# Crystals of three elements: Grüneisen parameter, shear modulus and bulk modulus

Here we compare 7 crystals of three elements by their Grüneisen parameter, shear modulus and bulk modulus. Every value comes from an r2SCAN calculation in VASP 6.6.1.

```
crystal   structure  Grüneisen parameter at 300 K  shear modulus (GPa)  bulk modulus (GPa)
MgHgTe2       P-4m2                          0.60                13.65                38.8
CdSO4          Cmcm                          0.48                29.65                63.4
Sr2CuO3        Immm                          1.51                60.77               107.9
GaAlN2           Cm                          0.77               121.05               204.5
Co3PdSi4         R3                          2.11                94.07               224.1
Ga3BN4        P-43m                          0.97               146.80               230.6
TiGaN2       P4/mmm                          2.12               142.07               241.8
```

Crystals with a larger Grüneisen parameter mostly have a higher bulk modulus as well. With a Grüneisen parameter of 0.60, MgHgTe2 outranks CdSO4 at 0.48. Its bulk modulus, however, comes out lower: 38.8 GPa for MgHgTe2 against 63.4 GPa for CdSO4. The Grüneisen parameter ranges from 0.48 for CdSO4 up to 2.12 for TiGaN2.